Computed values of the work function and net spin moment per atom are given for 7 films with (001) faces. We used RPBE within VASP 6.6.1. We used structures relaxed previously with PBE.

| crystal | crystal structure | film | work function (eV) | net moment per atom (μB) |
|---|---|---|---|---|
| TaVWSi6(001) | – | 13 Å, V at the surface | 4.2 | 0.1 |
| VO2(001) | rutile | 7.1 Å | 4.7 | 0.2 |
| Ag3Ir2(001) | – | 10 Å, Ir at the surface | 5.4 | 0.5 |
| CoCu2(001) | I4/mmm | 16.9 Å | 4.4 | 0.6 |
| Ni3Pt(001) | C2/c | 7.3 Å | 4.9 | 0.6 |
| MnP(001) | – | 9 Å, P at the surface | 4.8 | 0.9 |
| Fe2Au3(001) | – | 10 Å, Fe at the surface | 4.0 | 1.3 |

The work function spans from 4.0 eV for Fe2Au3(001) to 5.4 eV for Ag3Ir2(001). We find no clear trend between the net spin moment per atom and the work function.